For 13 crystals of space group P3m1, the maximum zone-centre phonon frequency without LO shift and mean nearest-neighbour distance were calculated with LDA using CP2K. The results are given in the table.

| crystal | max. phonon at Γ, no LO shift (cm⁻¹) | mean nearest-neighbour distance (Å) |
|---|---|---|
| Bi2SbSe3 | 187 | 2.89 |
| AsTeI | 222 | 2.86 |
| HgCdTe2 | 152 | 2.80 |
| Zn2GeTe3 | 201 | 2.64 |
| Cd4TeSe3 | 201 | 2.64 |
| In4SbAs2P | 308 | 2.61 |
| In4Se3S | 269 | 2.60 |
| Mo2TeSe3 | 348 | 2.55 |
| InAgAsCl | 244 | 2.53 |
| AlSbAsP | 481 | 2.47 |
| ZnCdHgS3 | 336 | 2.40 |
| In2PN | 502 | 2.25 |
| YAl2N3 | 788 | 1.93 |

With some exceptions, the crystals with a larger mean nearest-neighbour distance are those with a lower maximum zone-centre phonon frequency without LO shift. An exception is In4SbAs2P: its mean nearest-neighbour distance is larger than that of InAgAsCl (2.61 Å against 2.53 Å), yet its maximum zone-centre phonon frequency without LO shift is higher (308 cm⁻¹ against 244 cm⁻¹). Of the crystals in the table, Bi2SbSe3 has the largest mean nearest-neighbour distance (2.89 Å) and YAl2N3 the smallest mean nearest-neighbour distance (1.93 Å).